Using CP2K 2026.2 at the PBE+D3(BJ) level, we have calculated the bulk modulus, volume per atom and band gap of 9 crystals of space group Imm2, and the table below sets them side by side.

| crystal | bulk modulus (GPa) | volume per atom (Å³) | band gap (eV) |
|---|---|---|---|
| In3SbAs2 | 49.01 | 30.9 | 0.0 |
| In3SbP2 | 55.04 | 28.7 | 0.0 |
| Ga3AsP2 | 78.52 | 21.2 | 1.2 |
| GaIn2Sb2As | 46.81 | 31.0 | 0.0 |
| Ge2N2O | 70.12 | 13.8 | 2.6 |
| AlGaInP3 | 78.08 | 22.0 | 1.5 |
| LaZnCu | 66.18 | 20.5 | 0.0 |
| Ga3Sb2As | 54.97 | 27.0 | 0.0 |
| GaIn2AsN2 | 101.86 | 17.9 | 0.0 |

We can see a general tendency here: where the bulk modulus is higher, the volume per atom is mostly smaller. The tendency does not hold for Ga3AsP2 and Ge2N2O. With a higher bulk modulus (78.52 GPa against 70.12 GPa), Ga3AsP2 still has a larger volume per atom (21.2 Å³ against 13.8 Å³). For the 4 crystals that contain antimony, the mean volume per atom is 29.4 Å³, and for all the others it is 19.1 Å³.